Each row is one of 8 crystals of space group R-3m. The columns give the elastic constant C11 and shear modulus. These were calculated in UPET with PET-OMAD-S.

| crystal | C11 (GPa) | shear modulus (GPa) |
|---|---|---|
| GaCuO2 | 234.81 | 56 |
| Nb4CN3 | 441.74 | 137 |
| Ti4VC5 | 470.46 | 159 |
| GaAuO2 | 245.04 | 61 |
| GaAgO2 | 233.21 | 46 |
| Pb2TeS | 76.99 | 23 |
| Zr3Hf2N5 | 429.11 | 142 |
| ZrTaV2N4 | 404.71 | 105 |

The shear modulus ranges from 23 GPa for Pb2TeS to 159 GPa for Ti4VC5. Crystals with a higher elastic constant C11 mostly have a higher shear modulus. Compare Nb4CN3 and Zr3Hf2N5. Nb4CN3 has a higher elastic constant C11, 441.74 GPa against 429.11 GPa. Yet its shear modulus is lower, 137 GPa against 142 GPa. The 3 crystals that contain nitrogen have a mean shear modulus of 128 GPa. The others have a mean of 69 GPa.